**Surface energy and mean nearest-neighbour distance across films with (001) faces that contain germanium**

This entry covers 8 films with (001) faces that contain germanium. Their surface energy and mean nearest-neighbour distance come from MACE-MPA-0 calculations run in MACE.

| crystal | crystal structure | film | surface energy (J/m²) | mean nearest-neighbour distance (Å) |
|---|---|---|---|---|
| SiGeO4(001) | P2_1/c | 9.4 Å | 1.5 | 1.741 |
| MnGe(001) | P2_13 | 7.1 Å | 1.2 | 2.464 |
| Ge(001) | Pm-3m | 10.8 Å | 0.4 | 2.618 |
| Ni2SiGe(001) | P2_1 | 9.2 Å | 1.0 | 2.316 |
| Ta2NbGe6(001) | C222 | 20.4 Å | 1.5 | 2.689 |
| CoGe(001) | P2_13 | 7.0 Å | 1.3 | 2.372 |
| ZrAgGe(001) | I4/mmm | 7.2 Å | 1.4 | 2.760 |
| GeO2(001) | P4_2/mnm | 5.8 Å | 0.9 | 1.814 |

Of all the crystals listed, ZrAgGe(001) comes out with the largest mean nearest-neighbour distance (2.760 Å), while SiGeO4(001) has the smallest (1.741 Å). Knowing the surface energy of a crystal in this table tells you little about its mean nearest-neighbour distance.